Table of surface energy and mean nearest-neighbour distance for films with (0001) faces

The 15 films with (0001) faces in the table are listed with their surface energy and mean nearest-neighbour distance. These were obtained from calculations with MACE-MPA-0 in MACE 0.3.16.

| crystal | crystal structure | film | surface energy (J/m²) | mean nearest-neighbour distance (Å) |
|---|---|---|---|---|
| WMo2(0001) | CdI2 type | 8.2 Å | 3.33 | 2.621 |
| TaNb2Ru9(0001) | P-3m1 | 6.7 Å | 2.29 | 2.699 |
| SiO2(0001) | P3_121 | 16.4 Å | 2.18 | 1.611 |
| Ti(0001) | hcp | 18.6 Å | 1.87 | 2.830 |
| TaGe2(0001) | P6_222 | 9.0 Å | 1.48 | 2.671 |
| LiFe6Ge4(0001) | R-3m | 12.8 Å | 1.42 | 2.506 |
| Sc2O3(0001) | R-3c | 4.7 Å | 1.34 | 1.957 |
| PaPt3(0001) | P6_3/mmc | 10.1 Å | 1.27 | 2.877 |
| In2O3(0001) | P3_121 | 7.4 Å | 1.16 | 2.092 |
| Ga2O3(0001) | R-3c | 11.2 Å | 0.99 | 1.903 |
| Ag(0001) | P6_3/mmc | 16.9 Å | 0.70 | 2.940 |
| GeO2(0001) | P3_221 | 9.6 Å | 0.49 | 1.757 |
| Sr3CrN3(0001) | P6_3/m | 5.3 Å | 0.47 | 2.076 |
| Bi(0001) | R-3m | 11.6 Å | 0.16 | 3.079 |
| InCu3O2(0001) | R-3m | 9.7 Å | 0.10 | 1.932 |

In this table, the surface energy and the mean nearest-neighbour distance show no clear relation. Highest value of mean nearest-neighbour distance: Bi(0001), 3.079 Å. Lowest value: SiO2(0001), 1.611 Å.